I ran PBE calculations in the unnamed plane-wave code for 12 crystals of space group P-3m1, and the table collects the resulting volume per atom and density. I include the mean atomic mass for reference. It depends only on the formula.

```
crystal   mean atomic mass (u)  volume per atom (Å³)  density (g/cm³)
Ta2Bi2O                  159.2                  22.4            11.81
SnBi5O2                  149.5                  25.6             9.68
Cd2HgTe3                 134.7                  28.9             7.74
NbMo3Te8                 116.8                  28.1             6.91
Y2ScAu                   104.9                  28.2             6.18
In3Cd3O2                  89.2                  20.4             7.27
Al3Pt                     69.0                  18.6             6.16
Li2Br3                    50.7                  24.1             3.50
Ru2C3                     47.6                   9.7             8.14
Mg                        24.3                  23.0             1.75
CaLi2O2                   17.2                  10.7             2.67
Li3Si2                    15.4                  16.0             1.59
```

Crystals with a higher density mostly turn out to have a higher mean atomic mass as well. The tendency does not hold for Ru2C3 compared with Y2ScAu. Although the density of Ru2C3 is higher (8.14 g/cm³ against 6.18 g/cm³), its mean atomic mass, 47.6 u, is lower than the 104.9 u of Y2ScAu.

Although the atoms of Y2ScAu are heavier than those of Ru2C3, it ends up less dense. Each atom in Y2ScAu occupies 28.2 Å³, while in Ru2C3 it occupies 9.7 Å³, and with density defined as mean atomic mass over volume per atom, this difference in volume decides the matter. If I sort the table by density, Ta2Bi2O comes out on top at 11.81 g/cm³ and Li3Si2 at the bottom at 1.59 g/cm³.